### Crystals of space group R3 and their formation energy, minimum direct gap and lattice parameter a

For this table we took 12 crystals of space group R3 and ran revPBE calculations in SIESTA 5.4.2 to get their formation energy, minimum direct gap and lattice parameter a. The mean atomic mass column came from the formulas, not from the calculations.

| crystal | formation energy (eV/atom) | mean atomic mass (u) | minimum direct gap (eV) | a (Å) |
|---|---|---|---|---|
| KLiTa2O6 | -2.65 | 50.39 | 2.673 | 5.6525 |
| Li2TaNbO6 | -2.58 | 38.37 | 3.433 | 5.2551 |
| NaLiTaNbO6 | -2.54 | 39.98 | 3.140 | 5.4501 |
| Li2NbVO6 | -2.37 | 25.37 | 2.720 | 5.1751 |
| ScGa3O6 | -2.07 | 35.01 | 2.958 | 5.1928 |
| LuGa3O6 | -2.04 | 48.01 | 2.499 | 5.2808 |
| AlGa3O6 | -1.93 | 33.21 | 2.923 | 5.0513 |
| Li2NbSbO6 | -1.92 | 32.45 | 2.562 | 5.2716 |
| AlGaIn2O6 | -1.77 | 42.23 | 1.782 | 5.3167 |
| Li2NbBiO6 | -1.73 | 41.18 | 1.091 | 5.3794 |
| Ga3InO6 | -1.56 | 42.00 | 1.744 | 5.2557 |
| Ru4Si3Ge | -0.50 | 70.15 | 0.275 | 6.7580 |

For lattice parameter a, the range ran from 5.0513 Å for AlGa3O6 up to 6.7580 Å for Ru4Si3Ge. On the whole, lattice parameter a and mean atomic mass moved together here. Where the lattice parameter a was larger, the mean atomic mass was mostly higher. An exception we marked was NaLiTaNbO6. Its lattice parameter a of 5.4501 Å was larger than the 5.2808 Å of LuGa3O6, but its mean atomic mass of 39.98 u came out lower than the 48.01 u of LuGa3O6.